This memo covers 15 crystals that contain caesium. Their band gap, electronic permittivity and density were calculated with the unnamed code using PBEsol, and the results are tabulated below.

| crystal | structure | band gap (eV) | electronic relative permittivity | density (g/cm³) |
|---|---|---|---|---|
| Cs2LiGaF6 | P-3m1 | 6.423 | 2.29 | 4.49 |
| Cs3RbF4 | Pm-3m | 5.265 | 2.36 | 4.57 |
| CsRbF2 | P4/mmm | 5.174 | 2.29 | 4.36 |
| CsRbBrCl | P4mm | 4.432 | 2.99 | 4.11 |
| Cs2AsPH4O8 | Pm | 4.348 | 2.53 | 3.47 |
| CsPbBr3 | Pnma | 2.753 | 4.09 | 5.25 |
| Cs3RbPb4Br12 | Pm | 2.730 | 4.10 | 5.21 |
| CsRbPb2Br6 | Pmn2_1 | 2.714 | 4.12 | 5.18 |
| CsRb3Pb4Br12 | Pm | 2.695 | 4.13 | 5.14 |
| Cs2PtCl4 | P4/mmm | 2.099 | 2.73 | 4.00 |
| CsNa3S2 | C2/m | 1.948 | 3.70 | 2.59 |
| Cs4Ca4SbAs2P | I4mm | 1.622 | 6.25 | 3.74 |
| Cs2PdC2 | P-3m1 | 1.617 | 5.39 | 4.65 |
| Cs2Ca2AsP | P4mm | 1.576 | 6.16 | 3.62 |
| CsAu3Se2 | P-3m1 | 1.444 | 6.81 | 8.24 |

Broadly, electronic permittivity and band gap move in opposite directions: where the electronic permittivity is higher, the band gap is usually smaller. This does not hold for every pair. CsPbBr3 has the higher electronic permittivity (4.09 against 2.73 for Cs2PtCl4), yet its band gap is larger: 2.753 eV against 2.099 eV. The 3 crystals that contain fluorine have a mean electronic permittivity of 2.31, against 4.42 for the remainder. These results say nothing about whether every crystal listed can be synthesised. Some are known only from calculation.